The table lists the density, band gap and minimum optical phonon frequency of 15 crystals that contain antimony, calculated with PBE+D3(BJ) in the unnamed code.

```
crystal	structure	density (g/cm³)	band gap (eV)	min. optical phonon at Γ (cm⁻¹)
SbI3Cl8	P-1	3.4	0.889	37.85
AlB3SbN3	Pmm2	3.7	0.000	-201.31
Sb4S3O3	C2	4.9	1.488	22.54
AgSbBr4	P3m1	4.9	1.133	21.38
Sc2Sb2Te3S3	C2/m	5.2	0.184	54.25
Sc3SbTe3Se3	Pm	5.4	0.721	57.25
In2SbBr	Cm	5.4	0.387	22.32
Sb4Te3S3	C2/m	5.7	0.000	-32.28
ScSbTe2Se	R3m	6.0	0.000	46.24
BiSbS2I2	Pmn2_1	6.1	1.573	28.34
SbAsTe2Se	R3m	6.4	0.267	51.24
Sb2Te2Se	R-3m	6.5	0.000	49.07
Bi2Sb2Te3Se3	Cm	7.1	0.211	33.23
Bi3SbTe3Se3	Pm	7.5	0.338	36.20
Bi3SbTe3Se3	R3m	7.5	0.172	21.04
```

Minimum optical phonon frequency and density show no systematic correlation here. Minimum optical phonon frequency is almost the same for AgSbBr4 and Bi3SbTe3Se3 (R3m) (21.38 cm⁻¹, 21.04 cm⁻¹), whereas their density values are 4.9 g/cm³ and 7.5 g/cm³. Where the table lists a negative phonon frequency, that frequency is imaginary. Such a mode implies that this form of the structure is not stable. Whether each of these crystals can be made is not addressed by calculations of this kind, and some exist only in computation.